We calculated the distance to the site's neighbours, change in volume per atom and density of states near the Fermi level of 16 point defects in crystals that contain nitrogen with PBEsol, using the unnamed plane-wave code, and the results are listed below.

| crystal | crystal structure | defect | mean distance to neighbours (Å) | change in volume (%) | DOS within 0.4 eV of the Fermi level (states/eV per atom) |
|---|---|---|---|---|---|
| Sn3P2N2 | P2_1/m | S-doped, cell of 28 atoms | 2.77 | 1.157 | 0.129 |
| In5P3N2 | R3m | Ru-doped, cell of 30 atoms | 1.84 | −2.036 | 0.138 |
| Ga2AsN | R3m | Si-doped, cell of 28 atoms | 2.32 | −0.960 | 0.164 |
| ZrHfCN | R3m | 6.25% Pb | 2.44 | 1.068 | 0.182 |
| WN | P6_3/mmc | Nb-doped, cell of 32 atoms | 2.24 | 0.342 | 0.336 |
| TaWMo2N4 | P-6m2 | Mn-doped, cell of 32 atoms | 2.22 | −0.381 | 0.343 |
| ZrHf2NbN4 | Cmmm | Cl-doped, cell of 32 atoms | 2.48 | 3.021 | 0.344 |
| ScTi3N4 | R-3m | 16.7% Nb | 2.19 | 1.583 | 0.349 |
| TaNbN2 | P-6m2 | 25% F | 2.54 | 18.450 | 0.352 |
| Hf2Ti3CN4 | R-3m | 25% B | 2.29 | 3.632 | 0.352 |
| Zr2HfTiN4 | P2/m | 25% S | 2.50 | 13.019 | 0.355 |
| HfNb3Mo2N6 | P3m1 | Bi-doped, cell of 48 atoms | 2.37 | 2.194 | 0.365 |
| HfTi2NbN4 | C2/m | 16.7% Zr | 2.22 | 0.122 | 0.388 |
| Ti3Nb2CN4 | Cm | Ta-doped, cell of 30 atoms | 2.16 | −0.016 | 0.398 |
| TiTa2CN2 | Pm | 16.7% B | 2.22 | 0.621 | 0.406 |
| Ta3CN2 | R32 | Ti-doped, cell of 24 atoms | 2.22 | −0.692 | 0.472 |

Crystals with a larger distance to the site's neighbours tend to have a larger change in volume per atom as well, though not in every case. Compare Si-doped Ga2AsN with ScTi3N4 with 16.7% Nb: Si-doped Ga2AsN has a larger distance to the site's neighbours (2.32 Å versus 2.19 Å), and still its change in volume per atom of −0.960 % is smaller than the 1.583 % of ScTi3N4 with 16.7% Nb. Averaged over the 3 crystals that contain zirconium, the distance to the site's neighbours is 2.47 Å, compared with 2.28 Å for the rest. The distance to the site's neighbours ranges from 1.84 Å for Ru-doped In5P3N2 up to 2.77 Å for S-doped Sn3P2N2. Cl-doped ZrHf2NbN4 and Zr2HfTiN4 with 25% S almost match in distance to the site's neighbours, at 2.48 Å and 2.50 Å, but differ clearly in change in volume per atom, at 3.021 % and 13.019 %.